### Computed effective hole mass and volume per atom of crystals of space group Cm

Each row is one of 10 crystals of space group Cm. The columns hold effective hole mass and volume per atom. The values come from LDA calculations run in SIESTA.

```json
[
  {"crystal": "Zn3Cd3Te5S", "hole mass (mₑ)": 0.191, "volume per atom (Å³)": 28.714},
  {"crystal": "Al3InSe4", "hole mass (mₑ)": 0.306, "volume per atom (Å³)": 25.321},
  {"crystal": "Al4SbAsP2", "hole mass (mₑ)": 0.267, "volume per atom (Å³)": 22.755},
  {"crystal": "GaInSeS", "hole mass (mₑ)": 0.286, "volume per atom (Å³)": 22.381},
  {"crystal": "Al2Ga2InP5", "hole mass (mₑ)": 0.271, "volume per atom (Å³)": 21.006},
  {"crystal": "Ta2PdBr3N3", "hole mass (mₑ)": 0.587, "volume per atom (Å³)": 17.281},
  {"crystal": "WMoS4", "hole mass (mₑ)": 0.634, "volume per atom (Å³)": 16.864},
  {"crystal": "MgZn6CdO8", "hole mass (mₑ)": 0.614, "volume per atom (Å³)": 11.964},
  {"crystal": "Al3BN4", "hole mass (mₑ)": 0.825, "volume per atom (Å³)": 9.083},
  {"crystal": "B4PN3", "hole mass (mₑ)": 0.345, "volume per atom (Å³)": 7.164}
]
```

The volume per atom ranges from 7.164 Å³ for B4PN3 to 28.714 Å³ for Zn3Cd3Te5S. A larger effective hole mass tends to go with a smaller volume per atom. WMoS4 and B4PN3 are one exception to this. The effective hole mass of WMoS4 is larger (0.634 mₑ against 0.345 mₑ). Its volume per atom is larger (16.864 Å³ against 7.164 Å³).

The densities here are likely slightly high. LDA usually underestimates volumes by a small amount.